**Crystals that contain germanium: volume per atom and net spin moment per atom**

This table collects calculated values for 10 crystals that contain germanium. The properties shown are volume per atom and net spin moment per atom, and every value comes from PBE+U calculations in VASP. These results say nothing about whether each crystal can be made in practice. A few of them exist only on paper.

```
crystal               volume per atom (Å³)  net moment per atom (μB)
Fe2Ge2O7 (C2/m)                       12.0                       0.0
NaFe2Ge3O9 (P-1)                      13.0                       0.1
Sr2VGe2O8 (P4bm)                      15.4                       0.1
Rb2NiGe2O6 (C222_1)                   17.1                       0.2
MnTlGeO4 (Pnma)                       14.5                       0.7
Eu2Fe2CoGe5 (Ibam)                    17.6                       1.2
Sr2CoGe2O7 (P-42_1m)                  15.4                       0.0
LaEuCo2Ge4 (Immm)                     19.1                       0.8
EuAl2GeSn (Pnma)                      25.4                       1.4
RbCoGe3O8 (C2)                        17.3                       0.0
```

The net spin moment per atom and the volume per atom tend to go together here. In most cases, a crystal whose net spin moment per atom is larger also has a volume per atom that is larger, although there can be exceptions. One exception is given by MnTlGeO4 and RbCoGe3O8, with values of net spin moment per atom of 0.7 μB and 0.0 μB and values of volume per atom of 14.5 Å³ and 17.3 Å³. Here the crystal with the larger net spin moment per atom, MnTlGeO4, has the smaller volume per atom.